For 12 crystals of space group P4/mmm that contain platinum, the density of states near the Fermi level and degree of spin polarisation near the Fermi level given below were calculated with PBEsol, using CP2K 2026.2. Values of the mean atomic mass were not calculated but follow from the composition stated in the formula.

```
crystal   DOS within 0.2 eV of the Fermi level (states/eV per atom)  degree of spin polarisation (%)  mean atomic mass (u)
Mn2CoPt                                                         0.5                             82.3                    91
FeNi6Pt                                                         1.2                             65.8                    75
CoPt                                                            1.1                             64.0                   127
Fe6NiPt                                                         0.9                             61.8                    74
NiPt                                                            1.4                             52.7                   127
FeNiPt2                                                         0.8                             52.5                   126
MnNi6Pt                                                         1.4                             43.4                    75
MnFeNiPt                                                        1.0                             43.1                    91
NbCo2Pt                                                         0.5                             38.7                   101
MnFe6Pt                                                         0.9                             24.0                    73
Al2CoPt                                                         0.3                             21.3                    77
Mn2Pd5Pt                                                        1.0                              4.5                   105
```

The degree of spin polarisation near the Fermi level does not vary in any consistent way with the density of states near the Fermi level among these crystals. The degree of spin polarisation near the Fermi level ranges from 4.5 % for Mn2Pd5Pt to 82.3 % for Mn2CoPt.